Here we collect 11 crystals that contain tin together with their mean nearest-neighbour distance and effective electron mass. Every value was calculated with PBEsol, using SIESTA.

| crystal | structure | mean nearest-neighbour distance (Å) | electron mass (mₑ) |
|---|---|---|---|
| SnO2 | rutile | 2.09 | 0.13 |
| SnPbO3 | cubic perovskite | 2.22 | 0.21 |
| SiGe2SnO8 | P2 | 1.85 | 0.22 |
| Ba4ZrTiSn2O12 | I4/mmm | 2.20 | 0.29 |
| Si2GeSnO8 | Imm2 | 1.81 | 0.30 |
| Zr2GeSnO8 | P2/m | 2.01 | 0.35 |
| Si3SnO8 | Cmmm | 1.82 | 0.35 |
| ZrPt2SnS8 | C2/m | 2.43 | 0.35 |
| Li2SnO3 | Cmc2_1 | 1.95 | 0.45 |
| SrLa2SnO6 | P2_1/c | 2.19 | 0.52 |
| K2SnF4 | I4/mmm | 2.37 | 0.59 |

The effective electron mass ranges from 0.13 mₑ for SnO2 up to 0.59 mₑ for K2SnF4. If we sort the crystals by effective electron mass, their mean nearest-neighbour distance follows no clear pattern.